We calculated the formation energy, maximum atomic spin moment and volume per atom of 12 crystals of space group P4/mbm. The method was PBE+U, and the program was VASP 6.6.1. The results are in the table. The mean atomic mass was not a result of the calculations. It followed from the formula.

```
crystal     formation energy (eV/atom)  max. spin moment of an atom (μB)  volume per atom (Å³)  mean atomic mass (u)
K3VF7                            -3.12                              0.98                  16.9                  27.4
CsK2VF7                          -3.13                              0.98                  18.2                  35.9
CsRb2MnF7                        -2.92                              2.97                  19.1                  44.7
Cs2KNiF5                         -2.56                              1.78                  22.8                  51.0
Cs2RbCoF5                        -2.67                              2.73                  23.5                  56.1
Eu2Ni5C3                         -0.11                              6.69                  13.9                  63.3
Eu2InSi2                         -0.42                              6.73                  25.4                  95.0
Gd2HfRh5B2                       -0.77                              6.89                  15.4                 102.9
Eu2CdCu2                         -0.17                              6.76                  25.5                 108.7
Eu2CdAg2                         -0.32                              6.76                  28.9                 126.4
Eu2CdAu2                         -0.68                              6.75                  27.9                 162.1
Gd2Au2Pb                         -0.75                              6.94                  25.2                 183.1
```

A higher mean atomic mass generally went with a larger maximum atomic spin moment. This was a tendency, not a strict rule. The tendency failed for Eu2CdAu2 and Gd2HfRh5B2. Eu2CdAu2 had a higher mean atomic mass (162.1 u against 102.9 u). But its maximum atomic spin moment of 6.75 μB was smaller than the 6.89 μB of Gd2HfRh5B2.